Calculations with MACE-MPA-0+D3(BJ) in MACE supply the mean nearest-neighbour distance and Debye temperature of 8 crystals that contain selenium, and these values make up the table below.

```
crystal      structure  mean nearest-neighbour distance (Å)  elastic Debye temperature (K)
Cd4TeSe2S           Cm                                 2.63                          162.3
NaLiIn2Se4         I-4                                 2.59                          169.4
Zn2Cd2TeSe3       Fmm2                                 2.54                          194.7
Na2Sb2Te3Se         Pm                                 2.99                          197.7
NaSbTeSe          P2/m                                 2.97                          209.8
Ba4TeSe3         Pm-3m                                 3.35                          213.2
Sc2Se3            C2/m                                 2.63                          288.1
Zn3SeS2           C222                                 2.40                          326.7
```

No consistent connection between the mean nearest-neighbour distance and the Debye temperature can be discerned in these data.